**Calculated minimum direct gap and ionisation energy of films with (110) faces**

The table contains 11 films with (110) faces. For each crystal it shows the minimum direct gap and ionisation energy, calculated with SCAN in VASP. The crystal structures were relaxed beforehand with a different method, PBE.

```
crystal        crystal structure                    film  minimum direct gap (eV)  ionisation energy (eV)
Ge(110)                  diamond        18.3 Å, H-capped                    0.482                   4.445
Sn4PbTe5(110)             I4/mmm                   6.4 Å                    0.638                   4.092
In2SbAs(110)                   –  9 Å, As at the surface                    0.644                   4.875
HgTe(110)            zinc blende                   7.1 Å                    0.708                   5.067
SiGe(110)            zinc blende         7.9 Å, H-capped                    1.535                   4.826
KAg3Se2(110)                C2/m                  12.7 Å                    1.874                   4.988
PbS(110)               rock salt                   4.2 Å                    2.166                   5.069
MgSiN2(110)                I-42d                   9.8 Å                    3.167                   5.540
AlN(110)             zinc blende                   7.8 Å                    3.167                   5.698
NaBr(110)              rock salt                   6.4 Å                    4.119                   6.095
RbNaICl(110)                P4mm                   6.5 Å                    4.725                   6.190
```

Crystals with a larger minimum direct gap mostly have a higher ionisation energy as well. This is a tendency, not a strict rule. Compare Sn4PbTe5(110) and Ge(110). Sn4PbTe5(110) has the larger minimum direct gap, 0.638 eV against 0.482 eV. Its ionisation energy, however, is lower: 4.092 eV against 4.445 eV.